# Calculated density and volume per atom of crystals of space group P-42m

Using VASP with PBE, we calculated the density and volume per atom of 14 crystals of space group P-42m. Here are the numbers. The mean atomic mass in the table comes straight from the formula, not from the calculations.

\begin{tabular}{lrrr}
\hline
crystal & mean atomic mass (u) & density (g/cm³) & volume per atom (Å³) \\
\hline
TiCuF4 & 31.23 & 2.94 & 17.66 \\
ZnBe2Te5 & 90.18 & 5.09 & 29.44 \\
HfSi2B4 & 39.70 & 5.99 & 11.00 \\
ZrSi3O8 & 25.29 & 3.27 & 12.86 \\
FePb2O4 & 76.32 & 7.10 & 17.84 \\
Al4BSbP2 & 37.81 & 3.00 & 20.96 \\
Hf4F3 & 110.14 & 10.60 & 17.25 \\
Y4F3 & 58.95 & 4.40 & 22.24 \\
Be3Te4 & 76.78 & 5.01 & 25.44 \\
B3As4 & 47.45 & 4.73 & 16.67 \\
Zr2HfSe4 & 96.69 & 5.83 & 27.53 \\
Be8H & 8.12 & 1.76 & 7.68 \\
BeTe6 & 110.66 & 5.06 & 36.29 \\
Cu2PbS4 & 66.08 & 4.93 & 22.26 \\
\hline
\end{tabular}

Looking at the volume per atom, BeTe6 comes out on top with 36.29 Å³, and Be8H comes last with 7.68 Å³. The mean atomic mass and the volume per atom mostly move together here. A crystal with a higher mean atomic mass usually also has a larger volume per atom. One exception is Hf4F3 compared with Cu2PbS4: Hf4F3 has the higher mean atomic mass of the two (110.14 u against 66.08 u), yet its volume per atom is smaller (17.25 Å³ against 22.26 Å³). Among the 3 crystals that contain tellurium, the mean volume per atom comes to 30.39 Å³. The other crystals reach a mean of 17.63 Å³.